The table below lists the Drude plasma energy and volume per atom of 9 crystals with the Heusler structure that contain zinc. All values were calculated with PBE in VASP.

```json
[
  {"crystal": "La2ZnHg", "Drude plasma energy (eV)": 4.17, "volume per atom (Å³)": 28.53},
  {"crystal": "Y2ZnHg", "Drude plasma energy (eV)": 3.66, "volume per atom (Å³)": 24.55},
  {"crystal": "Y2ZnCu", "Drude plasma energy (eV)": 3.93, "volume per atom (Å³)": 22.00},
  {"crystal": "LiMg2Zn", "Drude plasma energy (eV)": 6.76, "volume per atom (Å³)": 18.18},
  {"crystal": "ZnAg2Ge", "Drude plasma energy (eV)": 6.87, "volume per atom (Å³)": 17.63},
  {"crystal": "YZn2Cu", "Drude plasma energy (eV)": 4.54, "volume per atom (Å³)": 17.49},
  {"crystal": "Zn2AgAu", "Drude plasma energy (eV)": 8.96, "volume per atom (Å³)": 16.10},
  {"crystal": "Zn2CuAu", "Drude plasma energy (eV)": 9.05, "volume per atom (Å³)": 14.75},
  {"crystal": "LiZnPd2", "Drude plasma energy (eV)": 6.11, "volume per atom (Å³)": 13.87}
]
```

In most cases, a crystal whose volume per atom is larger has a Drude plasma energy that is lower. The trend does not hold for LiMg2Zn and YZn2Cu. Although the volume per atom of LiMg2Zn is larger (18.18 Å³ compared with 17.49 Å³), its Drude plasma energy of 6.76 eV is higher than the 4.54 eV of YZn2Cu. ZnAg2Ge and LiZnPd2 likewise do not follow the pattern. Of the two, ZnAg2Ge has the larger volume per atom (17.63 Å³, compared with 13.87 Å³ for LiZnPd2). Its Drude plasma energy, however, is higher, with 6.87 eV for ZnAg2Ge and 6.11 eV for LiZnPd2. For ZnAg2Ge the volume per atom is 17.63 Å³ and for YZn2Cu it is 17.49 Å³, almost the same value. The Drude plasma energy, on the other hand, is 6.87 eV for ZnAg2Ge and 4.54 eV for YZn2Cu. The volume per atom ranges from 13.87 Å³ for LiZnPd2 to 28.53 Å³ for La2ZnHg.

Because PBE usually gives slightly larger volumes than are measured, the densities it gives are slightly too low.